Using PBEsol as implemented in VASP 6.6.1, the change in volume per atom and distance to the site's neighbours of 11 point defects in crystals that contain bismuth were calculated. The results are shown below.

| crystal | crystal structure | defect | change in volume (%) | mean distance to neighbours (Å) |
|---|---|---|---|---|
| GdYPt2Bi2 | R3m | Sr-doped, cell of 24 atoms | 1.59 | 3.011 |
| Y2CoAgBi2 | R3m | La-doped, cell of 24 atoms | 1.35 | 2.542 |
| Bi2SeO2 | I4/mmm | 5.56% Pb | 0.68 | 2.440 |
| SrAg4BiSb | R3m | Cd-doped, cell of 28 atoms | 0.58 | 3.146 |
| CaMg2Bi2 | P-3m1 | Te-doped, cell of 30 atoms | 0.14 | 3.124 |
| Bi | R-3m | 3.12% Pb | -0.22 | 3.112 |
| Ga5BiAs4 | Imm2 | P-doped, cell of 30 atoms | -0.81 | 2.389 |
| TlBiSe2 | R-3m | Hg-doped, +2% biaxial strain in the (0001) plane, cell of 28 atoms | -2.03 | 3.118 |
| LuPtBi | half-Heusler | 25% Ni | -2.69 | 2.780 |
| LuBi | rock salt | 12.5% Si | -2.83 | 2.886 |
| Bi3SbTe4Se2 | Cm | 12.5% As | -3.00 | 2.848 |

The distance to the site's neighbours does not follow the change in volume per atom in any clear way here. At 3.146 Å, the distance to the site's neighbours of Cd-doped SrAg4BiSb is the largest listed here. The smallest value, 2.389 Å, is that of P-doped Ga5BiAs4.